Calculations with LDA in Quantum ESPRESSO give the band gap, electron affinity and ionisation energy for the 6 films with (110) faces in the table below. The crystal structures used here had been relaxed beforehand with PBE.

```
crystal	crystal structure	film	band gap (eV)	electron affinity (eV)	ionisation energy (eV)
LaH3(110)	Fm-3m	5.9 Å	0.9	1.98	2.891
MgO(110)	rock salt	10.5 Å	2.0	2.96	5.010
SiC(110)	zinc blende	15.5 Å, H-capped	1.6	3.58	5.219
Al3PN2(110)	Cmc2_1	15.1 Å	2.3	3.62	5.886
SiO2(110)	I-4	18.8 Å	3.7	4.72	8.383
CdSe(110)	–	13 Å, Se at the surface	0.9	5.00	5.902
```

There is a tendency for the ionisation energy and the electron affinity to rise together: crystals with a higher ionisation energy usually have a larger electron affinity. SiO2(110) and CdSe(110) go against the tendency. Although the ionisation energy of SiO2(110) is higher (8.383 eV versus 5.902 eV), its electron affinity is smaller than that of CdSe(110) (4.72 eV versus 5.00 eV).

The electron affinity ranges from 1.98 eV for LaH3(110) up to 5.00 eV for CdSe(110). Take Al3PN2(110) and CdSe(110): their ionisation energies (5.886 eV and 5.902 eV) are close, while their electron affinities (3.62 eV and 5.00 eV) are clearly apart.